We calculated transverse speed of sound, shear modulus, lattice parameter a and formation energy for 16 crystals of space group P-42m. All values come from PET-MAD-S 1.6 calculations carried out in UPET.

| crystal | transverse speed of sound (km/s) | shear modulus (GPa) | a (Å) | formation energy (eV/atom) |
|---|---|---|---|---|
| Y4P2SeS2 | 1.67 | 10 | 6.486 | -1.571 |
| Y2TiAlN4 | 3.43 | 53 | 4.850 | -1.558 |
| Y4P2Se2S | 1.64 | 10 | 6.550 | -1.520 |
| YTi2AlN4 | 4.09 | 72 | 4.692 | -1.508 |
| ScAl2GaN4 | 4.71 | 89 | 4.515 | -1.383 |
| YAl2GaN4 | 3.98 | 71 | 4.603 | -1.232 |
| MgZn2CdS4 | 2.56 | 25 | 5.551 | -1.123 |
| MgZn2CdSe2S2 | 2.34 | 24 | 5.689 | -1.045 |
| Al4Sb2AsP | 3.03 | 34 | 5.859 | -0.410 |
| In4SbAs2P | 2.09 | 24 | 6.171 | -0.314 |
| Ga4Sb2AsP | 2.64 | 36 | 5.835 | -0.306 |
| In4SbAsP2 | 2.20 | 25 | 6.103 | -0.304 |
| Tl5CuSe8 | 1.46 | 15 | 5.953 | -0.275 |
| AlGaB2As4 | 3.72 | 66 | 5.173 | -0.107 |
| In4AsPN2 | 2.42 | 35 | 5.473 | -0.076 |
| B4Sb2AsP | 4.43 | 106 | 4.933 | 0.102 |

In most pairs of crystals, the one with the higher shear modulus also has the higher transverse speed of sound. A departure from this pattern is seen for Tl5CuSe8 and Y4P2SeS2. Their shear moduli are 15 GPa and 10 GPa, so Tl5CuSe8 has the higher shear modulus, but the transverse speeds of sound are 1.46 km/s and 1.67 km/s, so the transverse speed of sound of Tl5CuSe8 is lower. Of all the entries, ScAl2GaN4 reaches the highest transverse speed of sound and Tl5CuSe8 the lowest, with 4.71 km/s and 1.46 km/s respectively. A steady decrease in transverse speed of sound appears in the series B4Sb2AsP 4.43 km/s, Al4Sb2AsP 3.03 km/s, Ga4Sb2AsP 2.64 km/s, in which only one element changes, each time to the next member of its group. The mean transverse speed of sound is 1.78 km/s for the 4 crystals that contain selenium and 3.27 km/s for all other entries.